**Computed volume per atom and Poisson's ratio: crystals that contain nitrogen**

This table holds calculated volume per atom and Poisson's ratio of 7 crystals that contain nitrogen. Method: PET-MAD-S 1.6, program: UPET.

| crystal | volume per atom (Å³) | Poisson's ratio |
|---|---|---|
| Sc4AsN3 (Cm) | 17.129 | 0.3567 |
| BaSrZn2N2F2 (P4mm) | 15.154 | 0.3536 |
| Ga2AsN (P-4m2) | 16.505 | 0.2792 |
| ZrWN2 (P-6) | 11.773 | 0.2724 |
| Zr2HfW3N6 (P3) | 11.679 | 0.2678 |
| Zr2CN (Pmmm) | 12.651 | 0.2147 |
| Hf3Ti2MoN6 (P-62m) | 10.492 | 0.1903 |

Crystals with a larger volume per atom mostly have a higher Poisson's ratio as well. The trend fails for Ga2AsN against BaSrZn2N2F2. Volume per atom: 16.505 Å³ and 15.154 Å³. Poisson's ratio: 0.2792 and 0.3536. So Ga2AsN has the larger volume per atom, yet its Poisson's ratio is lower. Of all crystals here, Sc4AsN3 has the highest Poisson's ratio and Hf3Ti2MoN6 the lowest.

Not every crystal here is known to be makeable. Calculations of this kind cannot settle that, and some of these crystals exist only on paper.